### Calculated effective hole mass and minimum optical phonon frequency of crystals of space group R-3m that contain nitrogen

This table holds calculated effective hole mass and minimum optical phonon frequency for 8 crystals of space group R-3m that contain nitrogen. The method was r2SCAN, and the program was VASP.

```json
[
  {"crystal": "SnCN2", "hole mass (mₑ)": 0.4, "min. optical phonon at Γ (cm⁻¹)": -77.60},
  {"crystal": "Ba2NCl", "hole mass (mₑ)": 1.8, "min. optical phonon at Γ (cm⁻¹)": 65.69},
  {"crystal": "YGaN2", "hole mass (mₑ)": 0.7, "min. optical phonon at Γ (cm⁻¹)": 72.54},
  {"crystal": "KN3", "hole mass (mₑ)": 2.3, "min. optical phonon at Γ (cm⁻¹)": 124.65},
  {"crystal": "GaInN2", "hole mass (mₑ)": 0.6, "min. optical phonon at Γ (cm⁻¹)": 136.17},
  {"crystal": "ScInN2", "hole mass (mₑ)": 0.4, "min. optical phonon at Γ (cm⁻¹)": 136.39},
  {"crystal": "CaCN2", "hole mass (mₑ)": 0.9, "min. optical phonon at Γ (cm⁻¹)": 252.37},
  {"crystal": "MgCN2", "hole mass (mₑ)": 1.2, "min. optical phonon at Γ (cm⁻¹)": 263.08}
]
```

Sorting by effective hole mass does not sort the minimum optical phonon frequency in any clear way.

The minus sign on a frequency marks it as imaginary. One imaginary frequency is enough to show that the structure is unstable in this form.